In what follows, 12 crystals of space group C2/m are compared by their maximum atomic spin moment and formation energy, all calculated with PBE in Quantum ESPRESSO 7.5.

```
crystal,max. spin moment of an atom (μB),formation energy (eV/atom)
Na2RuO3,1.1,-1.31
NaLiNi2O4,0.7,-1.17
Na2CrFeF6,3.3,-2.31
FeRuBi2O6,3.2,-0.92
Fe2CoNi4Pd,2.9,-0.05
Ni2Au,0.7,0.15
RbLaMn4As4,3.4,-0.54
Ni5Pd,0.8,0.04
La2AlNiO6,0.7,-2.66
Ti4CrWN6,2.0,-1.24
Mg2MnB6,2.7,-0.15
Cu2SeO5,0.4,-0.54
```

Here the formation energy and the maximum atomic spin moment appear to vary independently of each other. With 3.4 μB, RbLaMn4As4 has the largest maximum atomic spin moment in the table, and Cu2SeO5 has the smallest, at 0.4 μB.

Not all of these crystals are necessarily makeable, and calculations of this kind do not settle the question. Some exist only on paper.